**Calculated band gap, mean nearest-neighbour distance and surface energy for films that contain scandium**

Calculated values only: band gap, mean nearest-neighbour distance and surface energy of 12 films that contain scandium, obtained with VASP at the PBEsol level.

```
crystal            crystal structure    film  band gap (eV)  mean nearest-neighbour distance (Å)  surface energy (J/m²)
Mg2Sc(10-10)                P6_3/mmc  11.1 Å           0.00                               3.1458                    0.9
YScAs2(110)                   P4/mmm   8.4 Å           0.00                               2.7450                    0.8
ScTaAl2(100)                  Pmn2_1   7.6 Å           0.00                               2.7331                    1.5
Sc2Ni2SnTe(11-20)                R3m   6.4 Å           0.00                               2.5385                    1.5
Sc4InN5(010)                    Immm   9.0 Å           0.66                               2.2001                    1.2
Y2Sc3N5(100)                    C2/m  14.2 Å           0.33                               2.1849                    2.9
YSc2AlInN5(010)                 Imm2   6.9 Å           0.85                               2.1790                    1.0
Sc2GaN3(001)                  I4/mmm  13.2 Å           0.19                               2.1174                    1.1
ScTaB2(110)                   Pmn2_1   8.4 Å           0.00                               2.0673                    2.9
Sc2AlN3(100)                  Cmc2_1  16.0 Å           0.89                               1.9654                    1.6
ScAlO3(11-20)                    R3m  11.2 Å           3.87                               1.8732                    1.4
CuScO2(11-20)               P6_3/mmc   8.0 Å           2.14                               1.8732                    1.1
```

A larger mean nearest-neighbour distance tends to come with a smaller band gap in this set. Not every pair fits. Sc4InN5(010) has 2.2001 Å for the mean nearest-neighbour distance and ScTaB2(110) has 2.0673 Å, but the band gap of Sc4InN5(010) (0.66 eV) is larger than that of ScTaB2(110) (0.00 eV).